This table holds calculated maximum gap near the Fermi level and maximum atomic spin moment for 11 point defects in crystals that contain cadmium. I ran the calculations in GPAW 26.7.0 at the PBE level. The crystal structures come from an earlier relaxation with PBEsol.

```json
[
  {"crystal": "Na2Cd3S4", "crystal structure": "P-43m", "defect": "Pt-doped, cell of 36 atoms", "max. gap near the Fermi level (eV)": 0.47, "max. spin moment of an atom (μB)": 0.5},
  {"crystal": "MgCdTe2", "crystal structure": "R3m", "defect": "25% V, +0.75% biaxial strain in the (0001) plane", "max. gap near the Fermi level (eV)": 0.63, "max. spin moment of an atom (μB)": 2.4},
  {"crystal": "Ga2CdO4", "crystal structure": "spinel", "defect": "12.5% N", "max. gap near the Fermi level (eV)": 0.79, "max. spin moment of an atom (μB)": 0.2},
  {"crystal": "CdI2", "crystal structure": "–", "defect": "14.3% Al, sheet", "max. gap near the Fermi level (eV)": 1.99, "max. spin moment of an atom (μB)": 0.2},
  {"crystal": "ZnCdW2O8", "crystal structure": "P2", "defect": "12.5% F", "max. gap near the Fermi level (eV)": 2.77, "max. spin moment of an atom (μB)": 0.6},
  {"crystal": "ZnCdSnO4", "crystal structure": "Imma", "defect": "Cd-on-Sn antisite, cell of 28 atoms", "max. gap near the Fermi level (eV)": 0.67, "max. spin moment of an atom (μB)": 0.2},
  {"crystal": "CdTiO3", "crystal structure": "R-3", "defect": "16.7% N", "max. gap near the Fermi level (eV)": 2.03, "max. spin moment of an atom (μB)": 0.3},
  {"crystal": "Cd2SeS", "crystal structure": "P-4m2", "defect": "25% Mn", "max. gap near the Fermi level (eV)": 0.42, "max. spin moment of an atom (μB)": 4.1},
  {"crystal": "SrCdF4", "crystal structure": "R-3m", "defect": "Ag-doped, cell of 24 atoms", "max. gap near the Fermi level (eV)": 2.47, "max. spin moment of an atom (μB)": 0.6},
  {"crystal": "Zn3CdTe4", "crystal structure": "P3m1", "defect": "Zn vacancy (site 2 of 3), cell of 31 atoms", "max. gap near the Fermi level (eV)": 1.12, "max. spin moment of an atom (μB)": 0.0},
  {"crystal": "HgCdTe2", "crystal structure": "R3m", "defect": "Hg vacancy, cell of 27 atoms", "max. gap near the Fermi level (eV)": 0.25, "max. spin moment of an atom (μB)": 0.0}
]
```

There is no clear tendency linking the maximum atomic spin moment with the maximum gap near the Fermi level among these crystals.